What the table holds is the surface energy, density of states near the Fermi level and work function of 8 films that contain lutetium, and every value comes from a PBE calculation run in CP2K 2026.2.

```
crystal        crystal structure    film  surface energy (J/m²)  DOS within 0.2 eV of the Fermi level (states/eV per atom)  work function (eV)
LuH2(110)               fluorite   7.0 Å                    1.3                                                       0.23                1.88
LuTiN2(110)               P4/mmm   4.5 Å                    1.1                                                       0.49                1.91
LuTe(10-10)            NiAs type  10.4 Å                    0.5                                                       0.56                3.41
LuAlNiRe(110)              F-43m   6.7 Å                    1.5                                                       1.01                3.76
LuNi2Ge2(100)             I4/mmm   6.0 Å                    1.5                                                       0.67                4.09
LuNi2B2C(100)             I4/mmm   5.2 Å                    2.3                                                       0.55                4.10
LuSi2(11-20)              P6/mmm   6.1 Å                    0.6                                                       0.36                4.11
LuRuB4(010)                 Pbam  17.1 Å                    2.9                                                       0.25                4.53
```

Of all the crystals here, LuAlNiRe(110) gives the highest density of states near the Fermi level, 1.01 states/eV per atom, and LuH2(110) the lowest density of states near the Fermi level, 0.23 states/eV per atom. Here the work function doesn't say much about the density of states near the Fermi level, and the two don't line up in any clear way.